# Calculated density of states near the Fermi level, maximum atomic spin moment and degree of spin polarisation near the Fermi level for crystals that contain iron

Calculated density of states near the Fermi level, maximum atomic spin moment and degree of spin polarisation near the Fermi level for 14 crystals that contain iron are tabulated here. Method: AM05, program: SIESTA 5.4.2. Before these runs, all structures were relaxed using PBE.

<table>
<tr><th>crystal</th><th>structure</th><th>DOS within 0.2 eV of the Fermi level (states/eV per atom)</th><th>max. spin moment of an atom (μB)</th><th>degree of spin polarisation (%)</th></tr>
<tr><td>BaFe2PbO6</td><td>P4/mmm</td><td>0.232</td><td>2.97</td><td>10.57</td></tr>
<tr><td>MnFeNi5Pd</td><td>Amm2</td><td>0.745</td><td>3.29</td><td>43.27</td></tr>
<tr><td>CrFeTe2</td><td>Imm2</td><td>0.854</td><td>3.60</td><td>30.31</td></tr>
<tr><td>FeCoPd</td><td>I4mm</td><td>0.883</td><td>2.89</td><td>67.02</td></tr>
<tr><td>FeCoPt2</td><td>I-4m2</td><td>0.943</td><td>2.93</td><td>56.65</td></tr>
<tr><td>Fe2CoNi</td><td>P2/m</td><td>1.013</td><td>2.61</td><td>67.99</td></tr>
<tr><td>MnFe2Ge</td><td>Heusler</td><td>1.052</td><td>2.66</td><td>91.88</td></tr>
<tr><td>FeBiTe3</td><td>cubic perovskite</td><td>1.064</td><td>2.38</td><td>36.85</td></tr>
<tr><td>FeCoNi2</td><td>I-4m2</td><td>1.097</td><td>2.62</td><td>68.18</td></tr>
<tr><td>FeCoPd2</td><td>I-4m2</td><td>1.115</td><td>2.97</td><td>73.59</td></tr>
<tr><td>Fe2CoNi</td><td>P4/mmm</td><td>1.230</td><td>2.73</td><td>73.59</td></tr>
<tr><td>YFeTe3</td><td>cubic perovskite</td><td>1.393</td><td>2.39</td><td>62.20</td></tr>
<tr><td>LaFeTe3</td><td>cubic perovskite</td><td>1.398</td><td>2.47</td><td>66.24</td></tr>
<tr><td>ScFeTe3</td><td>cubic perovskite</td><td>1.583</td><td>2.24</td><td>54.62</td></tr>
</table>

Crystals with a larger maximum atomic spin moment mostly have a lower density of states near the Fermi level. Not every pair follows this. For FeCoPd2 the maximum atomic spin moment is 2.97 μB, for Fe2CoNi (P2/m) it is 2.61 μB, yet the density of states near the Fermi level of FeCoPd2, at 1.115 states/eV per atom, is higher than the 1.013 states/eV per atom of Fe2CoNi (P2/m). Likewise, Fe2CoNi (P4/mmm) has a larger maximum atomic spin moment than FeBiTe3 (2.73 μB against 2.38 μB) while its density of states near the Fermi level (1.230 states/eV per atom) is higher than that of FeBiTe3 (1.064 states/eV per atom).